The table below lists the minimum optical phonon frequency, mean nearest-neighbour distance and maximum zone-centre phonon frequency without LO shift of 8 crystals that contain chromium, all calculated with PBE in VASP.

| crystal | structure | min. optical phonon at Γ (cm⁻¹) | mean nearest-neighbour distance (Å) | max. phonon at Γ, no LO shift (cm⁻¹) |
|---|---|---|---|---|
| K3LiCr2O8 | P-3m1 | 26 | 1.9341 | 959.4 |
| K3NaCr2O8 | P-3m1 | 29 | 1.9408 | 958.8 |
| CrFeB8 | P2/m | 263 | 1.7779 | 942.6 |
| VCrO4 | I4_1md | -134 | 1.8737 | 696.7 |
| CrFeO3 | R-3 | 149 | 1.9409 | 602.3 |
| NbCrN | P4/nmm | 136 | 2.0704 | 561.0 |
| NaCrSe2 | R-3m | 118 | 2.6763 | 256.9 |
| CrBrCl | P4/nmm | -153 | 2.8031 | 190.1 |

The data suggest that the mean nearest-neighbour distance tends to decrease as the maximum zone-centre phonon frequency without LO shift increases, even if not every crystal follows this. One exception concerns K3LiCr2O8 and CrFeB8. The maximum zone-centre phonon frequency without LO shift is higher for K3LiCr2O8 (959.4 cm⁻¹) than for CrFeB8 (942.6 cm⁻¹), while the mean nearest-neighbour distance of K3LiCr2O8, at 1.9341 Å, is larger than that of CrFeB8, at 1.7779 Å. Looking at the mean nearest-neighbour distance, the two ends of the range are CrBrCl at 2.8031 Å and CrFeB8 at 1.7779 Å. Any negative entry among the phonon frequencies listed here represents an imaginary frequency, and this shows that the structure is unstable in its present form.